# Band gaps of crystals of space group Cm that contain nitrogen, calculated values

The table below gives the band gaps of 13 crystals of space group Cm that contain nitrogen, as calculated with LDA in CP2K. The crystal structures had previously been relaxed with PBE, and these calculations were made on the relaxed structures. The mean atomic mass is not a result of the calculations. It follows directly from the chemical formula.

```
crystal       mean atomic mass (u)  band gap (eV)
Al4GaBN6                     22.71           3.81
Al2GaN3                      27.62           3.21
Sc3Al2InN6                   32.31           2.40
Y2Al3GaN6                    34.38           1.95
Al2Ga3InN6                   38.50           1.66
AlGaInN3                     42.26           1.25
Ga3In3B2N8                   42.96           0.17
AlGaIn3As3N2                 69.39           0.00
AlGa5PN5                     39.72           0.00
AlGa5P2N4                    41.13           0.00
Ti2VMoN4                     37.33           0.00
YScN2                        40.47           0.00
CrMo7N8                      52.23           0.00
```

The band gap generally decreases as the mean atomic mass increases. Where the mean atomic mass is higher, the band gap is for the most part smaller. The tendency does not hold for AlGaInN3 and Ti2VMoN4. With a mean atomic mass of 42.26 u, AlGaInN3 lies above Ti2VMoN4 at 37.33 u, yet the band gap of AlGaInN3 is larger, with 1.25 eV against 0.00 eV. A mean band gap of 1.59 eV is found for the 9 crystals that contain aluminium, and one of 0.04 eV for all other crystals in the table.